**Crystals of four elements and their calculated product of resistivity and mean free path and volume per atom**

We calculate the product of resistivity and mean free path and volume per atom of 10 crystals of four elements with PBEsol, using VASP 6.6.1, and collect the values in the table below.

```
crystal     structure  resistivity × mean free path (×10⁻¹⁶ Ω m²)  volume per atom (Å³)
ZrNb2CN2       I4/mmm                                        7.37                 11.16
AlCoNiRu        I-4m2                                        7.87                 11.93
TiTaCN           P3m1                                        9.99                 10.53
HfFeCoNi         P4mm                                       10.09                 13.02
NiCu2AuSn2       I4mm                                       10.57                 16.10
TaNb2CN2           C2                                       11.75                 10.83
TaWMoP3          P3m1                                       12.71                 14.62
ZrTiSi2Ge2       F222                                       13.15                 15.86
TiWSi2Ge2        F222                                       17.64                 14.38
Nb2WCN2            C2                                       50.42                 10.56
```

The product of resistivity and mean free path ranges from 7.37 ×10⁻¹⁶ Ω m² for ZrNb2CN2 to 50.42 ×10⁻¹⁶ Ω m² for Nb2WCN2. Comparing the volume per atom with the product of resistivity and mean free path, we see no consistent pattern in this table. TiTaCN and Nb2WCN2 have nearly the same volume per atom, 10.53 Å³ and 10.56 Å³, but their product of resistivity and mean free path differs clearly: 9.99 ×10⁻¹⁶ Ω m² against 50.42 ×10⁻¹⁶ Ω m². The calculations do not establish that all of these crystals can be made. Several of them exist only in theory.